# Ionisation energy, electron affinity and minimum direct gap of films that contain cadmium

For 20 films that contain cadmium I calculated ionisation energy, electron affinity and minimum direct gap with PBEsol. The runs were done in VASP, and the results are in the table.

```
crystal             crystal structure                    film  ionisation energy (eV)  electron affinity (eV)  minimum direct gap (eV)
CdGeAs2(110)                    I-42d                   6.3 Å                   5.096                    4.77                    0.456
Cd2TeSe(100)                   P4/nmm                   4.2 Å                   4.664                    4.14                    0.521
Cd2SbAs(010)                        –  8 Å, Sb at the surface                   4.412                    3.94                    0.747
HgCdTe2(11-20)                      –  9 Å, Te at the surface                   5.084                    4.14                    0.940
CdHg4S5(11-20)                    R3m                   6.2 Å                   5.569                    4.56                    1.010
ZnCd2HgO4(11-20)                 P3m1                   5.2 Å                   5.691                    4.70                    1.126
MgCd3S4(010)                   P2_1/m                   3.8 Å                   5.472                    4.25                    1.225
Cd4HgTe5(100)                    Imm2                   6.9 Å                   5.175                    3.85                    1.324
Zn4CdTeSe4(100)                  Imm2                   8.2 Å                   5.420                    3.87                    1.548
ZnCdSe2(010)                       Cm                  10.3 Å                   5.721                    4.16                    1.563
ZnCdTe2(110)                    I-42d                   8.9 Å                   5.256                    3.65                    1.604
Zn4CdTe5(11-20)                   R3m                   6.5 Å                   5.227                    3.74                    1.728
Cd5Te4Se(100)                   I-4m2                   4.5 Å                   5.383                    3.65                    1.728
Zn2CdHgS4(11-20)                 P3m1                   7.9 Å                   5.960                    4.18                    1.780
Mg2CdO3(110)                   I4/mmm                   8.9 Å                   4.651                    3.21                    2.141
Zn4CdTe2Se3(11-20)                R3m                   4.2 Å                   5.642                    3.32                    2.322
Zn3Cd2S5(11-20)                   R3m                   3.9 Å                   6.141                    3.54                    2.602
MgZn3CdS5(11-20)                  R3m                   3.9 Å                   6.287                    3.55                    2.736
Zn3Cd2F10(001)                      –  8 Å, Cd at the surface                   6.465                    3.74                    2.836
Cd2H2BrClO2(11-20)               P3m1                   3.7 Å                   7.388                    4.03                    3.353
```

The minimum direct gap of Cd2H2BrClO2(11-20) is the largest in the set (3.353 eV), and that of CdGeAs2(110) is the smallest (0.456 eV). Crystals with a larger minimum direct gap tend to have a higher ionisation energy as well, though not without exceptions. Mg2CdO3(110) and CdHg4S5(11-20) do not fit the tendency. The minimum direct gap of Mg2CdO3(110) is larger (2.141 eV against 1.010 eV), while its ionisation energy is lower (4.651 eV against 5.569 eV).